The density and volume per atom of crystals of two elements from calculations

In this section we compare 15 crystals of two elements. With OFR2 in VASP, we calculate their density and volume per atom, which the table lists. We obtain the mean atomic mass from the formula, not from the calculations.

```
crystal  structure  density (g/cm³)  volume per atom (Å³)  mean atomic mass (u)
InAu3        Fm-3m           16.152                 18.14                 176.4
PtRh        P4/mmm           17.261                 14.33                 149.0
In3Au        Fm-3m            9.734                 23.09                 135.4
PtSi          Pnma           12.365                 14.98                 111.6
HgO         I4/mmm           12.570                 14.31                 108.3
Nb3Sb        Pm-3n            9.198                 18.07                 100.1
ZnTe     NiAs type            6.980                 22.95                  96.5
AlSb     rock salt            5.339                 23.13                  74.4
Cu3Ge       I4/mmm            8.949                 12.21                  65.8
FeNi        P4/mmm            8.784                 10.83                  57.3
CuS         P6_3mc            4.664                 17.02                  47.8
NiSi2     fluorite            4.878                 13.03                  38.3
SiS2         I-42d            2.359                 21.64                  30.7
MgS         P6_3mc            2.106                 22.22                  28.2
Li2O        rutile            1.764                  9.38                  10.0
```

PtRh has the highest density in the table (17.261 g/cm³), and Li2O has the lowest density (1.764 g/cm³). Most crystals follow one pattern here: the higher the density, the higher the mean atomic mass. Compared with In3Au, HgO goes against the trend. It has a higher density, 12.570 g/cm³ instead of 9.734 g/cm³, and still its mean atomic mass of 108.3 u is lower than the 135.4 u of In3Au. The atoms of In3Au are heavier, yet In3Au is less dense than HgO. The reason is that they take up more room, 23.09 Å³ per atom against 14.31 Å³. Since density is the mean atomic mass divided by the volume per atom, the extra volume outweighs the extra mass. Likewise, Cu3Ge does not follow the tendency when we compare it with ZnTe. Its density is higher, 8.949 g/cm³ against 6.980 g/cm³, but its mean atomic mass is lower, 65.8 u against 96.5 u. Although its atoms are heavier, ZnTe is less dense than Cu3Ge because each atom occupies more space (22.95 Å³ compared with 12.21 Å³). Density equals mean atomic mass over volume per atom, so this difference decides the result. Averaged over the 3 crystals that contain sulfur, the density is 3.043 g/cm³. For the remaining crystals, the mean is 9.498 g/cm³.